**On the distance to the site's neighbours, substitution energy and density of states near the Fermi level of point defects in crystals that contain niobium**

The following table gives calculated values of the distance to the site's neighbours, substitution energy and density of states near the Fermi level for 15 point defects in crystals that contain niobium. All calculations were carried out with PBEsol in the unnamed code.

| crystal | crystal structure | defect | mean distance to neighbours (Å) | substitution energy (eV) | DOS within 0.4 eV of the Fermi level (states/eV per atom) |
|---|---|---|---|---|---|
| Ta2NbC3 | P-3m1 | Sn-doped, cell of 24 atoms | 2.261 | 5.663 | 0.335 |
| NbN | WC type | Ge-doped, cell of 36 atoms | 2.339 | 4.485 | 0.243 |
| NbB2 | P6/mmm | Mo-doped, cell of 24 atoms | 2.417 | 1.307 | 0.322 |
| Nb2GaC | P6_3/mmc | Cd-doped, cell of 32 atoms | 3.005 | 1.062 | 0.398 |
| Zr3Hf2NbN6 | P3m1 | V-doped, cell of 48 atoms | 2.185 | 1.019 | 0.300 |
| Nb3Si | Pm-3n | Ge-doped, cell of 32 atoms | 2.855 | 0.325 | 1.070 |
| NbCuPd6 | P4/mmm | Fe-doped, cell of 32 atoms | 2.723 | 0.042 | 0.710 |
| Nb3Au2 | I4/mmm | Mo-doped, cell of 25 atoms | 2.992 | 0.017 | 0.626 |
| YNbN2 | P6_3/mmc | Ta-doped, cell of 32 atoms | 2.215 | -0.008 | 0.037 |
| Nb3Mo13 | Pm-3m | Re-doped, cell of 32 atoms | 2.718 | -0.026 | 0.510 |
| NbRu3 | P4/mmm | Co-doped, −1.6% biaxial strain in the (001) plane, cell of 32 atoms | 2.677 | -0.069 | 1.065 |
| TiNb2Mo4 | Fmm2 | Sn-doped, cell of 28 atoms | 2.994 | -0.214 | 0.784 |
| TaNb2C3 | P2/m | Ti-doped, cell of 24 atoms | 2.198 | -0.700 | 0.344 |
| Nb3In | Pm-3n | Ga-doped, cell of 32 atoms | 2.860 | -0.788 | 1.285 |
| ZrTaNb2N4 | P3m1 | Ti-doped, cell of 32 atoms | 2.181 | -1.080 | 0.273 |

- In most cases, a crystal with a larger distance to the site's neighbours than another also had a higher density of states near the Fermi level.
- This did not hold for Cd-doped Nb2GaC and Co-doped NbRu3. The distance to the site's neighbours of Cd-doped Nb2GaC was larger (3.005 Å against 2.677 Å), while its density of states near the Fermi level was lower (0.398 states/eV per atom against 1.065 states/eV per atom).
- Similarly, Ge-doped NbN showed a larger distance to the site's neighbours than Ti-doped TaNb2C3 (2.339 Å and 2.198 Å, respectively) and nevertheless a density of states near the Fermi level that was lower (0.243 states/eV per atom and 0.344 states/eV per atom).
- Among the crystals of the table, Ga-doped Nb3In had the highest density of states near the Fermi level, at 1.285 states/eV per atom, and Ta-doped YNbN2 the lowest, at 0.037 states/eV per atom.